Results for films that contain cobalt: surface energy, work function and density of states near the Fermi level

This section reports surface energy, work function and density of states near the Fermi level of 14 films that contain cobalt, computed with PBE in Quantum ESPRESSO 7.5.

```
crystal             crystal structure    film  surface energy (J/m²)  work function (eV)  DOS within 0.2 eV of the Fermi level (states/eV per atom)
Fe2CoCu(110)                     Pmmm   8.3 Å                   1.99                4.83                                                       1.05
Fe3Co(110)                      Fm-3m   4.0 Å                   2.33                4.72                                                       0.81
MnCoSb(110)              half-Heusler  10.3 Å                   1.38                4.52                                                       0.79
CoGe(110)                        C2/m   7.1 Å                   1.46                4.67                                                       0.76
CoNiAs2(11-20)                  P-3m1   9.0 Å                   1.00                4.97                                                       0.61
GaCo(110)                   CsCl type  16.3 Å                   1.35                4.81                                                       0.61
MnAlCoCu(110)                    P4mm   6.3 Å                   1.60                4.58                                                       0.59
LiCoO2(110)                    P4/mmm   8.3 Å                   0.23                4.60                                                       0.51
Al6Co(010)                       Immm   3.8 Å                   1.07                4.21                                                       0.48
CoCuSiGe(010)                  Pmn2_1  16.9 Å                   1.38                4.73                                                       0.48
Al6Co2CuIr3(10-10)              P-3m1   7.3 Å                   2.00                4.58                                                       0.47
CoAuSi2(100)                   Pmn2_1   3.5 Å                   1.13                4.74                                                       0.39
CoNi2Si6(10-10)                 P-3m1   9.9 Å                   1.51                4.78                                                       0.33
AlCo2Si2(0001)                  P-3m1  13.9 Å                   1.60                4.96                                                       0.28
```

The highest surface energy in the table belongs to Fe3Co(110) (2.33 J/m²), the lowest to LiCoO2(110) (0.23 J/m²). No clear relation between the density of states near the Fermi level and the surface energy is apparent in this table.